The following table contains calculated values of volumes per atom for 18 crystals of three elements. The calculations were carried out in the unnamed code with PBE. The mean atomic mass in the table is not a result of the calculations. It follows directly from the formula.

| crystal | structure | mean atomic mass (u) | volume per atom (Å³) |
|---|---|---|---|
| Ba3CrP4 | P-43m | 73.5 | 55.7 |
| SbTe2O | P6/mmm | 98.2 | 27.4 |
| MgNi3Te4 | I-42m | 88.8 | 25.9 |
| NbMnP2 | P6_3/mmc | 52.4 | 14.1 |
| InBiO | I4/mmm | 113.3 | 21.4 |
| CdHg5Te6 | Cm | 156.7 | 36.7 |
| Be3TeSe2 | P6/mmm | 52.1 | 16.5 |
| Ga2InAs3 | P3m1 | 79.8 | 25.7 |
| ScSbSe3 | P4/mmm | 80.7 | 26.5 |
| Zn2BeO3 | P6/mmm | 31.3 | 15.0 |
| BaGe3F2 | R-3m | 65.5 | 22.8 |
| K2Be2Pt | P4mm | 58.3 | 32.7 |
| Cd5HgS6 | P2 | 79.6 | 23.3 |
| HfB3N | R32 | 45.0 | 10.0 |
| Pd2PtSe6 | P-31m | 98.0 | 20.9 |
| Al4GaRu2 | C2/m | 54.3 | 15.8 |
| Ge2Sb2Se | Amm2 | 93.6 | 34.5 |
| ZnGeP2 | chalcopyrite | 50.0 | 20.5 |

Of all crystals in the table, Ba3CrP4 has the largest volume per atom, 55.7 Å³, while HfB3N has the smallest volume per atom, 10.0 Å³. As a rule, crystals with a larger volume per atom are seen to have a higher mean atomic mass as well, although there are exceptions. Not all crystals follow the trend, as Ba3CrP4 and InBiO show. The volume per atom is larger for Ba3CrP4 (55.7 Å³ versus 21.4 Å³), but the mean atomic mass of Ba3CrP4, 73.5 u, is lower than that of InBiO, 113.3 u.